A survey of minimum optical phonon frequency, maximum zone-centre phonon frequency without LO shift and lattice parameter a in crystals with the cubic Laves structure

The table below lists the minimum optical phonon frequency, maximum zone-centre phonon frequency without LO shift and lattice parameter a of 6 crystals with the cubic Laves structure, all calculated with WC in SIESTA.

```
crystal  min. optical phonon at Γ (cm⁻¹)  max. phonon at Γ, no LO shift (cm⁻¹)  a (Å)
Li2La                                 63                                   373   8.46
Li2Lu                                 86                                   452   8.03
LuAl2                                112                                   446   7.67
TaNb2                                128                                   363   7.59
ScAl2                                156                                   484   7.54
YAl2                                 159                                   407   7.81
```

In this set, no crystal exceeds Li2La in lattice parameter a (8.46 Å), and none falls below ScAl2 (7.54 Å). As a rule, crystals with a larger lattice parameter a tend to have a lower minimum optical phonon frequency, though the tendency is not strict. A counterexample is provided by YAl2 and TaNb2. With a lattice parameter a of 7.81 Å, YAl2 lies above TaNb2 at 7.59 Å, but its minimum optical phonon frequency, at 159 cm⁻¹, is higher than the 128 cm⁻¹ found for TaNb2. A useful split is between the 3 crystals that contain aluminium and the others. The mean lattice parameter a is 7.67 Å for the former and 8.03 Å for the latter.